# Calculated volume per atom and density for crystals of space group C2/m that contain sulfur

The table below lists the volume per atom and density of 8 crystals of space group C2/m that contain sulfur, as calculated with MACE-MPA-0+D3(BJ) in MACE. Of the quantities listed, only the mean atomic mass is obtained from the formula rather than from the calculations.

```
crystal  volume per atom (Å³)  density (g/cm³)  mean atomic mass (u)
PS2                     21.34            2.466                 31.70
Rb2GeS3                 30.47            3.086                 56.62
AsS2                    22.31            3.450                 46.35
TiSn2S6                 20.80            4.237                 53.07
ZrSn2S6                 22.15            4.339                 57.89
HfSn2S6                 22.02            5.097                 67.59
Hf2TiS6                 20.65            5.336                 66.36
PtSnS4                  20.55            5.952                 73.67
```

PtSnS4 shows the highest density in the table (5.952 g/cm³), while the lowest belongs to PS2 (2.466 g/cm³). A tendency can be seen in the table: a higher density mostly comes with a higher mean atomic mass. Not every pair follows this pattern. For AsS2 the density is 3.450 g/cm³ and for Rb2GeS3 it is 3.086 g/cm³, so AsS2 has the higher density, yet the mean atomic mass of AsS2, 46.35 u, is lower than the 56.62 u of Rb2GeS3. Its atoms taking up more room (30.47 Å³ against 22.31 Å³), Rb2GeS3 is the less dense of the two, even though its atoms are heavier than those of AsS2. The density increases at every step of the series TiSn2S6 4.237 g/cm³, ZrSn2S6 4.339 g/cm³, HfSn2S6 5.097 g/cm³, in which one element is replaced by the next one down its group. The 4 crystals that contain tin have a mean density of 4.906 g/cm³, while the others have one of 3.585 g/cm³.